# Calculated density, lattice parameter a and formation energy of crystals with the cubic Laves structure

In this example we look at 12 crystals with the cubic Laves structure. For each of them the table gives the density, lattice parameter a and formation energy, all calculated with LDA using VASP 6.6.1.

```
crystal  density (g/cm³)  a (Å)  formation energy (eV/atom)
NbCo2                9.8  6.588                       -0.24
MgCu2                6.2  6.854                       -0.15
YNi2                 8.0  6.990                       -0.47
ThNi2               12.7  7.155                       -0.38
ThRu2               13.5  7.527                       -0.27
MgAg2                7.3  7.579                       -0.11
ThIr2               18.7  7.597                       -0.82
Li2Mg                1.1  7.645                       -0.01
ThPt2               18.1  7.703                       -1.02
YAg2                 8.5  7.809                       -0.22
Li2Y                 2.6  8.053                        0.12
CaLi2                1.2  8.499                       -0.01
```

If we sort the table by formation energy, Li2Y comes out on top with 0.12 eV/atom, and ThPt2 sits at the bottom with -1.02 eV/atom. In most cases, the crystal with the higher density of a pair is also the one whose formation energy is lower, so one property tends to fall as the other rises. We should not expect the rule to hold for every pair. For NbCo2 and YNi2, the density values are 9.8 g/cm³ and 8.0 g/cm³, so NbCo2 has the higher one, but the formation energy values are -0.24 eV/atom and -0.47 eV/atom, and the formation energy of NbCo2 is higher. Averaged over the 4 crystals that contain thorium, the formation energy is -0.62 eV/atom. For all the other crystals, the average is -0.14 eV/atom.